Crystals of space group P-43m: minimum direct gap and mean nearest-neighbour distance

For 10 crystals of space group P-43m I calculated the minimum direct gap and mean nearest-neighbour distance with PBEsol+D3, using SIESTA. The results are in the table below. I took the mean atomic mass straight from the formula, not from the calculations.

```
crystal,minimum direct gap (eV),mean nearest-neighbour distance (Å),mean atomic mass (u)
Cd4TeSe3,0.610,2.65,101.8
Zn4TeSe3,1.233,2.47,78.3
Ga3InAs4,0.242,2.48,78.0
BaNa3LuSe4,2.666,2.79,77.5
Na3CaLuSe4,2.793,2.73,66.7
Ga3BAs4,1.097,2.26,65.0
Mg4TeSe3,2.208,2.60,57.7
Al3BAs4,1.232,2.27,48.9
GaAl3N4,3.317,1.90,25.8
Al3BN4,3.220,1.73,18.5
```

The largest mean nearest-neighbour distance in the table belongs to BaNa3LuSe4 (2.79 Å), the smallest to Al3BN4 (1.73 Å). Sorting by mean atomic mass puts the crystals roughly, but not exactly, in order of rising mean nearest-neighbour distance. Zn4TeSe3 does not fit the trend. Compared with Na3CaLuSe4, its mean atomic mass is higher (78.3 u against 66.7 u), while its mean nearest-neighbour distance is smaller (2.47 Å against 2.73 Å).